We worked through 8 crystals of space group I-4 in SIESTA, computing the density, band gap and volume per atom of each with WC, and the results went into the table below.

| crystal | density (g/cm³) | band gap (eV) | volume per atom (Å³) |
|---|---|---|---|
| ZnCdSn2Sb4 | 5.61 | 0.00 | 33.4 |
| Cd2GeSnAs4 | 5.51 | 0.00 | 27.0 |
| GaInAg2Te4 | 5.88 | 0.19 | 32.1 |
| Si9Ge | 2.63 | 0.48 | 20.6 |
| AlGaAu2S4 | 6.11 | 0.49 | 21.0 |
| NaGa2AgTe4 | 5.02 | 0.71 | 32.3 |
| GeSnSe4 | 4.79 | 0.95 | 29.3 |
| Ga2HgSe4 | 5.99 | 0.95 | 26.0 |

Knowing the band gap of a crystal in this set told us little about its volume per atom. We kept in mind that WC usually gives band gaps smaller than those measured.